Table contents: electron affinity, ionisation energy and minimum direct gap of 7 films that contain oxygen, from HSEsol calculations performed with VASP 6.6.1. Input structures were relaxed with r2SCAN in a separate step.

| crystal | crystal structure | film | electron affinity (eV) | ionisation energy (eV) | minimum direct gap (eV) |
|---|---|---|---|---|---|
| LiGaPb2O6(10-10) | P-31m | 4.7 Å | 5.627 | 7.01 | 1.55 |
| Cu2O(111) | Pn-3m | 12.1 Å | 3.873 | 5.70 | 1.82 |
| Li2TiO3(010) | C2/c | 12.8 Å | 4.033 | 7.41 | 3.37 |
| SrBiIO2(100) | Cmcm | 5.9 Å | 3.516 | 7.13 | 3.62 |
| CaTiO3(001) | Pnma | 10.7 Å | 3.042 | 7.22 | 4.18 |
| Y2ScAlO6(11-20) | P-6m2 | 5.3 Å | 1.564 | 5.88 | 4.35 |
| Sr2TiSnO6(100) | I4/m | 5.6 Å | 2.005 | 6.55 | 4.62 |

In most cases the electron affinity is smaller where the minimum direct gap is larger. Li2TiO3(010) deviates from this trend: its minimum direct gap (3.37 eV) exceeds that of Cu2O(111) (1.82 eV), yet its electron affinity (4.033 eV) is larger than that of Cu2O(111) (3.873 eV). Sr2TiSnO6(100) has the largest minimum direct gap in the table (4.62 eV), and LiGaPb2O6(10-10) has the smallest minimum direct gap (1.55 eV).